**Calculated gap between filled and empty levels and change in volume per atom of selenium-doped crystals that contain sulfur**

Calculations with LDA, carried out in VASP, give the gap between filled and empty levels and change in volume per atom of the 6 selenium-doped crystals that contain sulfur listed below.

```json
[
  {"crystal": "MgS", "crystal structure": "rock salt", "defect": "Se-doped, cell of 32 atoms", "gap between filled and empty levels (eV)": 2.6, "change in volume (%)": 1.1},
  {"crystal": "FeS2", "crystal structure": "Pnnm", "defect": "Se-doped, cell of 24 atoms", "gap between filled and empty levels (eV)": 0.8, "change in volume (%)": 1.4},
  {"crystal": "HfPtSn2S8", "crystal structure": "P3m1", "defect": "Se-doped, cell of 36 atoms", "gap between filled and empty levels (eV)": 0.5, "change in volume (%)": 0.6},
  {"crystal": "IrSbS", "crystal structure": "Pmn2_1", "defect": "Se-doped, cell of 24 atoms", "gap between filled and empty levels (eV)": 0.4, "change in volume (%)": 1.0},
  {"crystal": "ZrSnS4", "crystal structure": "Imma", "defect": "Se-doped, cell of 24 atoms", "gap between filled and empty levels (eV)": 0.2, "change in volume (%)": 0.6},
  {"crystal": "MgSnTeS", "crystal structure": "R3m", "defect": "Se-doped, cell of 52 atoms", "gap between filled and empty levels (eV)": 0.1, "change in volume (%)": 0.5}
]
```

Of all the entries, Se-doped FeS2 reaches the largest change in volume per atom and Se-doped MgSnTeS the smallest change in volume per atom, at 1.4 % and 0.5 % respectively. A tendency can be seen for the gap between filled and empty levels to be larger in crystals whose change in volume per atom is larger. Against this trend, Se-doped FeS2 has a larger change in volume per atom than Se-doped MgS (1.4 % and 1.1 %), but a gap between filled and empty levels that is smaller, 0.8 eV as opposed to 2.6 eV. A mean change in volume per atom of 0.6 % is found for the 3 crystals that contain tin, compared with 1.2 % for the others.